Computed density and volume per atom, crystals of space group Im-3m

For each of 16 crystals of space group Im-3m, the file records the density and volume per atom as calculated with PBE using VASP.

| crystal | density (g/cm³) | volume per atom (Å³) |
|---|---|---|
| InSb4 | 6.1 | 32.8 |
| W3B5 | 12.4 | 10.2 |
| Al4Cl | 2.0 | 24.2 |
| Zr3H | 5.8 | 19.6 |
| Fe5Co3 | 8.2 | 11.6 |
| ZnSe3 | 6.0 | 21.0 |
| Al3Ru | 4.3 | 17.7 |
| InTe4 | 6.0 | 34.7 |
| AlCo3 | 6.4 | 13.3 |
| La4H | 6.5 | 28.6 |
| Tl4Br | 7.4 | 40.2 |
| Zr4B | 6.1 | 20.6 |
| W4Si | 14.0 | 18.1 |
| Ho4Ti | 7.2 | 32.7 |
| CsW3 | 13.4 | 21.1 |
| C4N | 2.8 | 7.4 |

Across the set, density ranges from 2.0 g/cm³ for Al4Cl to 14.0 g/cm³ for W4Si. Sorting by density does not bring the values of volume per atom into any recognisable order. Mean atomic mass and volume per atom fix the density between them: the first divided by the second, in u and Å³, then multiplied by 1.6605 for g/cm³. Of the crystals in the table, 3 contain tungsten. Their mean density is 13.3 g/cm³, whereas the others average 5.8 g/cm³. Although their density is almost identical, 6.4 g/cm³ for AlCo3 and 6.5 g/cm³ for La4H, the two differ markedly in volume per atom: 13.3 Å³ against 28.6 Å³.